Crystals of space group P-62m that contain sulfur: lattice parameter a, band gap and density from calculation

Using PBEsol as implemented in the unnamed plane-wave code, we computed the lattice parameter a, band gap and density of 8 crystals of space group P-62m that contain sulfur, and the table shows them side by side. Measured band gaps are usually larger than those calculated with PBEsol.

\begin{tabular}{lrrr}
\hline
crystal & a (Å) & band gap (eV) & density (g/cm³) \\
\hline
K5AgS3 & 8.4564 & 1.1 & 2.3 \\
Ca6SeS5 & 6.8292 & 2.3 & 2.9 \\
Mg6SeS5 & 6.3469 & 3.1 & 3.0 \\
Mg6Se5S & 6.5783 & 2.5 & 4.0 \\
Cd6SeS5 & 6.6504 & 0.5 & 6.2 \\
CoSb6S2 & 7.8655 & 0.0 & 7.0 \\
Hf3P2S3 & 7.0317 & 0.0 & 7.7 \\
Hf3As2S3 & 7.1034 & 0.0 & 8.2 \\
\hline
\end{tabular}

As a rule, though not without exceptions, the density is lower where the band gap is larger. One pair that goes against it is Mg6SeS5 and K5AgS3. Although Mg6SeS5 has the larger band gap, 3.1 eV compared with 1.1 eV, its density of 3.0 g/cm³ is higher than the 2.3 g/cm³ of K5AgS3. Averaged over the 4 crystals that contain selenium, the band gap comes to 2.1 eV. For the others it is 0.3 eV.